Computed band gaps for a set of crystals that contain arsenic

We compute the band gaps of 8 crystals that contain arsenic with revPBE+D3(BJ), using CP2K, and collect the results in the table below. All calculations use structures that we first relax with PBEsol. We derive the mean atomic mass from each formula, independently of the calculations.

```
crystal      structure  band gap (eV)  mean atomic mass (u)
Ca3Hg3As2P       P-62m           0.00                   100
Ga4Sb3As         P-43m           0.00                    90
Sb2AsS2           C2/m           0.00                    77
Al2Ga2InAs5      I-4m2           0.73                    68
GaIn3AsN3         P3m1           0.00                    66
Al2B3As3P2          Cm           0.19                    37
Al2B3As2P3          Cm           0.32                    33
Si2As3PO14          P1           2.62                    27
```

A higher mean atomic mass mostly goes with a smaller band gap in this set. Al2Ga2InAs5 and Al2B3As3P2 illustrate a departure: the mean atomic mass is 68 u for Al2Ga2InAs5 and 37 u for Al2B3As3P2, but the band gap of Al2Ga2InAs5 (0.73 eV) is larger than that of Al2B3As3P2 (0.19 eV). Band gaps calculated with revPBE+D3(BJ) are usually smaller than measured ones.